Crystals of four elements: calculated mean nearest-neighbour distance and formation energy

The following table gives calculated mean nearest-neighbour distance and formation energy for 12 crystals of four elements. The calculations used SevenNet-0 and were carried out in SevenNet 0.13.0. Note for newcomers: the mean atomic mass column comes from the chemical formula, not from the calculations.

| crystal | mean nearest-neighbour distance (Å) | formation energy (eV/atom) | mean atomic mass (u) |
|---|---|---|---|
| Pr2TiAlO6 (R-3) | 2.0261 | −3.1994 | 45 |
| Sr2ScTaO6 (Amm2) | 2.1302 | −3.1867 | 50 |
| RbLiTa2O6 (P4/mmm) | 2.1719 | −2.5911 | 55 |
| Sc3Ti2N3O4 (I-4m2) | 1.9954 | −2.2383 | 28 |
| BaZnAsF (P4/nmm) | 2.6358 | −1.9093 | 74 |
| SiSbAsO7 (P6_3) | 1.7616 | −1.5356 | 34 |
| ScAl4GaN6 (P3m1) | 1.9271 | −1.2957 | 26 |
| ZrNbV2N4 (P4/mmm) | 2.1592 | −1.0829 | 43 |
| MgPbSeS (P-6m2) | 2.8399 | −0.8421 | 86 |
| Ni2PdPtSi4 (Pm) | 2.3563 | −0.5399 | 66 |
| Al3Co2CuRu2 (P2/m) | 2.5157 | −0.3909 | 58 |
| Ag2HgGeSe4 (I-42m) | 2.5286 | −0.2232 | 101 |

Of the crystals listed, MgPbSeS has the largest mean nearest-neighbour distance (2.8399 Å) and SiSbAsO7 has the smallest mean nearest-neighbour distance (1.7616 Å). In most rows, a higher mean atomic mass is paired with a larger mean nearest-neighbour distance. Treat this as a tendency, not a rule. A counterexample: Pr2TiAlO6 (mean atomic mass 45 u, mean nearest-neighbour distance 2.0261 Å) and ZrNbV2N4 (mean atomic mass 43 u, mean nearest-neighbour distance 2.1592 Å). The mean atomic mass of Pr2TiAlO6 is higher, yet its mean nearest-neighbour distance is smaller.